Here are 9 point defects in crystals that contain aluminium. Their outward shift of the neighbours and maximum shift of a host atom were calculated with GFN1-xTB in tblite 0.8.0.

```
crystal     crystal structure                                                                         defect  mean outward shift of neighbours (Å)  max. shift of a host atom (Å)
Al3As2P                 I-4m2                              P-on-Al antisite (next to 4 As), cell of 30 atoms                                 0.163                          0.163
AlInP2                    R3m                            P vacancy (next to 1 Al and 3 In), cell of 27 atoms                                -0.125                          0.694
Al5SbAs3P                  Cm                      Al vacancy (next to 1 As, 2 P and 1 Sb), cell of 29 atoms                                -0.331                          0.964
Al2Ga2AsP3                 Pm                              Al-on-Ga antisite (site 4 of 4), cell of 32 atoms                                -0.059                          0.068
AlGa2As3               Cmc2_1                                     Ga vacancy (site 1 of 2), cell of 23 atoms                                -0.128                          0.158
GaAlAs2                 P-4m2                                            As-on-Ga antisite, cell of 64 atoms                                 0.167                          0.172
Ga3AlAs4                P-43m                                                   Al vacancy, cell of 63 atoms                                -0.102                          0.102
Al2AsP                     Cm  P-on-As antisite, −3.6% biaxial strain in the (11-20) plane, cell of 36 atoms                                -0.053                          0.063
AlGa2As2P               I-4m2                                            As-on-Al antisite, cell of 30 atoms                                 0.240                          0.244
```

Sorting by the maximum shift of a host atom does not sort the outward shift of the neighbours in any clear way.